The table lists the density of states near the Fermi level and net spin moment per atom of 15 crystals of space group P-4m2, calculated with PBE in SIESTA 5.4.2. The crystal structures were relaxed beforehand with PBEsol, a different method from the one used for these values. The mean atomic mass is determined by the formula and requires no calculation.

| crystal | mean atomic mass (u) | DOS within 0.2 eV of the Fermi level (states/eV per atom) | net moment per atom (μB) |
|---|---|---|---|
| Mn3In2Re3C2 | 98 | 0.74 | 0.674 |
| MnAl2ReSn2 | 89 | 0.34 | 0.452 |
| Mn2CuAgSb2 | 87 | 0.48 | 0.000 |
| MnCoNi3Pd3 | 76 | 1.02 | 1.072 |
| Co4Ni3W | 74 | 0.89 | 0.692 |
| Mn3Co3Sn2 | 72 | 0.96 | 1.543 |
| Co3Ni3Ru2 | 69 | 1.54 | 0.826 |
| Fe2Co3Ni3 | 58 | 0.74 | 1.507 |
| Mn2Co3Ni3 | 58 | 1.34 | 1.129 |
| CrAl2FeGe2 | 51 | 0.41 | 0.497 |
| Ca2FeMoSi2 | 48 | 0.62 | 0.387 |
| RbCrCuN2 | 46 | 0.30 | 0.395 |
| RbVCuN2 | 46 | 0.35 | 0.185 |
| Ca2MnFeSi2 | 41 | 0.57 | 0.540 |
| KVCuN2 | 36 | 0.34 | 0.179 |

Where the net spin moment per atom is larger, the density of states near the Fermi level is mostly higher too. Contrary to this tendency, the density of states near the Fermi level of RbCrCuN2 (0.30 states/eV per atom) is lower than that of Mn2CuAgSb2 (0.48 states/eV per atom), even though the net spin moment per atom of RbCrCuN2 (0.395 μB) is larger than that of Mn2CuAgSb2 (0.000 μB).

Another exception concerns Mn3Co3Sn2 and Co3Ni3Ru2. The net spin moment per atom of Mn3Co3Sn2, 1.543 μB, is larger than that of Co3Ni3Ru2, 0.826 μB, yet the density of states near the Fermi level of Mn3Co3Sn2, 0.96 states/eV per atom, is lower than that of Co3Ni3Ru2, 1.54 states/eV per atom. The largest and smallest values of the net spin moment per atom are those of Mn3Co3Sn2 (1.543 μB) and Mn2CuAgSb2 (0.000 μB).